**Crystals that contain manganese: maximum atomic spin moment, density and mean nearest-neighbour distance**

For 15 crystals that contain manganese, the table gives the maximum atomic spin moment, density and mean nearest-neighbour distance. These are calculated values, obtained with PBEsol in the unnamed plane-wave code. The mean atomic mass is fixed by the composition, so it is given here without any calculation.

```
crystal	max. spin moment of an atom (μB)	density (g/cm³)	mean nearest-neighbour distance (Å)	mean atomic mass (u)
MnSe (R-3m)	4.1	6.0	2.6475	67
La2MnCoPb2 (P-4m2)	3.5	9.0	2.8672	134
MnNi4Ge3 (Im-3m)	3.3	8.8	2.4993	63
TiMnCo4Sn2 (P4/mmm)	3.3	9.0	2.5799	72
TiMnCo4Sn2 (P4/nmm)	3.3	9.0	2.5698	72
MnPtTe2 (Pmma)	3.1	10.2	2.7349	126
Nd2MnO4 (Fmmm)	3.1	7.7	2.0991	58
Ba2MnFeO6 (P4/mmm)	2.7	6.8	2.1001	48
MnFe2Ni3 (C2/m)	2.5	8.8	2.4510	57
MnCoP (Pnma)	2.5	7.4	2.2281	48
MnCoSn2 (Imm2)	2.4	8.5	2.5894	88
MnFeCo2 (Pmmm)	1.9	9.4	2.4080	57
HfMn3Fe3SiGe5 (P2)	1.8	8.8	2.4751	69
Mn3Co2NiSi6 (Cmmm)	1.2	5.5	2.3560	42
Mn3Si (Pm-3n)	0.5	7.5	2.2622	48
```

The mean nearest-neighbour distance ranges from 2.0991 Å for Nd2MnO4 up to 2.8672 Å for La2MnCoPb2. If we compare two crystals, the one with the larger mean nearest-neighbour distance will in most cases also have the higher mean atomic mass. Mn3Co2NiSi6 and Nd2MnO4 go against the tendency. Although the mean nearest-neighbour distance of Mn3Co2NiSi6 is larger (2.3560 Å versus 2.0991 Å), its mean atomic mass is lower than that of Nd2MnO4 (42 u versus 58 u).